The table lists the maximum atomic spin moment and band gap of 9 crystals of three elements, calculated with HSE06 in VASP 6.6.1. Geometries were taken from a prior relaxation with PBE. No calculation is needed for the mean atomic mass, which follows from the formula.

| crystal | max. spin moment of an atom (μB) | band gap (eV) | mean atomic mass (u) |
|---|---|---|---|
| TiBrCl (P4/nmm) | 1.7 | 3.338 | 54.41 |
| DyAlO3 (R-3c) | 4.9 | 4.905 | 47.50 |
| TbVO4 (I4_1/amd) | 5.9 | 3.494 | 45.64 |
| YFeO3 (R-3c) | 4.1 | 3.490 | 38.55 |
| NaFeO2 (C2/m) | 4.2 | 2.769 | 27.71 |
| VPbO3 (cubic perovskite) | 1.2 | 0.000 | 61.23 |
| NdClO (Cmme) | 2.8 | 4.696 | 65.23 |
| MnClF (half-Heusler) | 4.6 | 5.235 | 36.46 |
| BaRuO3 (cubic perovskite) | 1.3 | 0.000 | 57.28 |

The largest maximum atomic spin moment in the table belongs to TbVO4, at 5.9 μB, and the smallest to VPbO3, at 1.2 μB. Across the table, the band gap tends to be larger in crystals whose maximum atomic spin moment is larger. TbVO4 departs from this pattern relative to MnClF. Its maximum atomic spin moment is larger, 5.9 μB against 4.6 μB, while its band gap is smaller, 3.494 eV against 5.235 eV.